**Calculated maximum shift of a host atom and defect formation energy across boron interstitials**

We compute the maximum shift of a host atom and defect formation energy of 8 boron interstitials with PBEsol, using VASP 6.6.1, and collect the results in the table.

```
crystal  crystal structure                                                                     defect  max. shift of a host atom (Å)  defect formation energy (eV)
FeN                  I-4m2  B interstitial, +2.4% biaxial strain in the (001) plane, cell of 33 atoms                            1.6                          0.11
B5As2P3                R3m                                           B interstitial, cell of 41 atoms                            0.8                          4.87
BN                  Cmc2_1  B interstitial, +1% biaxial strain in the (11-20) plane, cell of 33 atoms                            0.7                         13.75
BaB2S4                  Cc                                           B interstitial, cell of 29 atoms                            0.7                          2.58
NbC                 I4/mmm  B interstitial, +1.6% biaxial strain in the (001) plane, cell of 33 atoms                            0.3                          2.48
Al7Cu                 Pmmm                                           B interstitial, cell of 33 atoms                            0.2                          1.28
BaRu2P2             I4/mmm                                           B interstitial, cell of 26 atoms                            0.1                          1.45
YNiBi         half-Heusler                                           B interstitial, cell of 25 atoms                            0.1                          3.46
```

We find no clear link between the maximum shift of a host atom and the defect formation energy in this set. The study treats neutral defects only and takes the pure elements as the source and sink of exchanged atoms.